Crystals of space group R-3m: elastic constant C44 and minimum optical phonon frequency

The elastic constant C44 and minimum optical phonon frequency of 9 crystals of space group R-3m are shown below. They were computed with LAMMPS 22 Jul 2025 at the EAM level.

| crystal | C44 (GPa) | min. optical phonon at Γ (cm⁻¹) |
|---|---|---|
| Co2Ni2Pd | 58.1 | 68 |
| FeCoPt2 | 50.8 | 51 |
| Ni3Pd2 | 45.5 | 57 |
| FePd4 | 45.5 | 54 |
| Fe2Pd3 | 44.9 | 56 |
| Fe2NiPt | 39.4 | 56 |
| Cu3Pd2 | 33.7 | 51 |
| Zr2Ti3 | 21.4 | 133 |
| CoPd6Pt | 12.1 | 63 |

These crystals show no clear trend in the elastic constant C44 with the minimum optical phonon frequency. Of the crystals in the table, Co2Ni2Pd has the highest elastic constant C44, at 58.1 GPa. CoPd6Pt has the lowest, at 12.1 GPa.